CP2K was used with PBEsol for all entries. The table holds mean nearest-neighbour distance and Fermi velocity. It covers 11 crystals that contain silicon.

```
crystal                mean nearest-neighbour distance (Å)  mean Fermi velocity (×10⁵ m/s)
CoSi (rock salt)                                      2.31                            4.37
MoSiC2 (P3m1)                                         1.93                            3.62
NiIrSi (half-Heusler)                                 2.38                            3.56
CaSi2 (fluorite)                                      2.83                            6.04
NiPdSiGe (Pmm2)                                       2.46                            6.20
LiAg2Si (Heusler)                                     2.68                           11.39
PdSi (P4/nmm)                                         2.47                            7.33
VSiGe (I4mm)                                          2.59                            4.84
TaNiSi (half-Heusler)                                 2.43                            3.96
RuSi (NiAs type)                                      2.42                            2.38
WSiC2 (P3m1)                                          1.93                            4.76
```

A larger mean nearest-neighbour distance mostly goes with a higher Fermi velocity. The link is not strict. Not every pair fits. RuSi has the larger mean nearest-neighbour distance, 2.42 Å compared with 1.93 Å for WSiC2. Its Fermi velocity, 2.38 ×10⁵ m/s, is lower than the 4.76 ×10⁵ m/s of WSiC2.